## Minimum direct gap and mean nearest-neighbour distance for a set of crystals of three elements

I ran LDA calculations in the unnamed plane-wave code for 16 crystals of three elements, and the table below gives the minimum direct gap and mean nearest-neighbour distance that came out of them.

| crystal | structure | minimum direct gap (eV) | mean nearest-neighbour distance (Å) |
|---|---|---|---|
| Ba2I2O | Ibam | 2.89 | 2.88 |
| Ba2Cl2O | Ibam | 3.07 | 2.71 |
| HfSeS | P3m1 | 1.39 | 2.55 |
| ZrHfS4 | P-4m2 | 0.66 | 2.51 |
| AlGa2P3 | Cc | 1.82 | 2.34 |
| Ba3GeO5 | I4/mcm | 3.01 | 2.16 |
| ScInN2 | P-3m1 | 1.23 | 2.13 |
| LuTaO4 | P-4m2 | 2.66 | 2.06 |
| ZnSnO2 | P4mm | 1.86 | 2.03 |
| CaHfF6 | Fm-3m | 7.37 | 2.01 |
| Hf3TiO8 | P-4m2 | 2.34 | 2.01 |
| ZrTiO4 | I-4m2 | 2.55 | 1.96 |
| ZrTi3O8 | Cmmm | 2.10 | 1.95 |
| CaCo2O4 | spinel | 1.00 | 1.94 |
| NaIO4 | I4_1/a | 1.78 | 1.89 |
| NaNO3 | R-3c | 3.37 | 1.46 |

Sorting the table by minimum direct gap does not bring the mean nearest-neighbour distance into any recognisable order. The largest mean nearest-neighbour distance belongs to Ba2I2O and the smallest mean nearest-neighbour distance belongs to NaNO3, with values of 2.88 Å and 1.46 Å.